## Net spin moment per atom and volume per atom of crystals of four elements

For 7 crystals of four elements, the table gives the net spin moment per atom and volume per atom that PBE+U calculations in VASP 6.6.1 yield.

```
crystal      structure  net moment per atom (μB)  volume per atom (Å³)
EuNb6GeSn4        R-3m                     0.578                  21.4
La2VFeO6        P2_1/c                     0.300                  12.6
Li2MnCoO3   P2_12_12_1                     0.286                  10.9
CsBe3FeF9           P1                     0.286                  14.9
V2CuAs2O10      P2_1/c                     0.067                  12.7
AlGaFeO4          Imma                     0.000                  10.4
NiCuWO4           Cmcm                     0.000                  11.9
```

In most cases, a crystal with a larger net spin moment per atom also shows a larger volume per atom. La2VFeO6 runs against this tendency: its net spin moment per atom is larger than that of CsBe3FeF9 (0.300 μB against 0.286 μB), yet its volume per atom is smaller (12.6 Å³ against 14.9 Å³).